Effective hole mass and band gap of crystals of four elements

For 17 crystals of four elements, the table gives the effective hole mass and band gap as calculated with HSE06+D3 in VASP.

| crystal | hole mass (mₑ) | band gap (eV) |
|---|---|---|
| In4Sb4SeS3 (Cm) | 0.93 | 1.485 |
| Sb6Te3Se4S2 (P-1) | 0.42 | 1.166 |
| H4SeCN2 (P-42_1m) | 2.23 | 4.503 |
| H2SeC4N (P2_1/c) | 3.08 | 3.722 |
| H4SeCN2 (Pmc2_1) | 1.13 | 4.030 |
| Bi6Te3Se4S2 (P-1) | 0.66 | 1.537 |
| TiP2O6F2 (P-3m1) | 1.83 | 4.128 |
| H4CN2O (P-42_1m) | 4.71 | 6.692 |
| FeSn2C6N6 (P-3) | 3.28 | 4.902 |
| H4CSN2 (P2_1/c) | 2.87 | 5.562 |
| HC4IN (P-1) | 1.07 | 2.025 |
| In4Sb4Se3S (Cm) | 0.87 | 1.454 |
| H4CSN2 (P-42_1m) | 2.29 | 4.942 |
| H2C4NO (P2_1/c) | 2.67 | 4.162 |
| H15C14SO (P-1) | 2.63 | 1.585 |
| TeH5C5N3 (P-1) | 1.86 | 2.000 |
| TiN2O6F2 (P-3m1) | 2.00 | 3.010 |

The data show a broad trend in which the effective hole mass is larger where the band gap is larger. The tendency does not hold for H4SeCN2 (Pmc2_1) and H15C14SO. With a band gap of 4.030 eV, H4SeCN2 (Pmc2_1) exceeds H15C14SO (1.585 eV) in this respect, but its effective hole mass of 1.13 mₑ is smaller than that of H15C14SO, which is 2.63 mₑ.